# Crystals that contain oxygen: calculated mean nearest-neighbour distance and density

What follows is a table of 14 crystals that contain oxygen with their mean nearest-neighbour distance and density, each value calculated with PET-OMat-S+D3(BJ) in UPET.

```
crystal     structure  mean nearest-neighbour distance (Å)  density (g/cm³)
HfVO4            P2_1                               2.0108            7.806
ZnGeO3            R3c                               1.9085            6.335
Gd2O3          P6/mmm                               2.3308            6.168
SbBrO            Pnma                               2.3339            5.748
Zr3SiO8          R-3m                               1.9021            5.655
Ba2SrTi3O9       P4mm                               2.0887            5.654
Mg2CdO3        I4/mmm                               2.1126            5.276
ScInO3       P6_3/mmc                               2.1200            5.266
MgZn3O4          Amm2                               1.9566            4.677
Nb2O5            C2/m                               1.8808            4.357
Ca3AsPO8          R3m                               1.7807            3.728
VPO5               Cc                               1.5621            3.241
GeO2            Fd-3m                               1.7255            2.745
RbClO4          F-43m                               1.7571            2.724
```

The density follows the mean nearest-neighbour distance fairly well, in the sense that crystals whose mean nearest-neighbour distance is larger mostly have a higher density too. ScInO3 and ZnGeO3 go against the trend. With a mean nearest-neighbour distance of 2.1200 Å, ScInO3 lies above ZnGeO3 at 1.9085 Å, while its density is lower, at 5.266 g/cm³ against 6.335 g/cm³. The mean nearest-neighbour distance ranges from 1.5621 Å for VPO5 up to 2.3339 Å for SbBrO.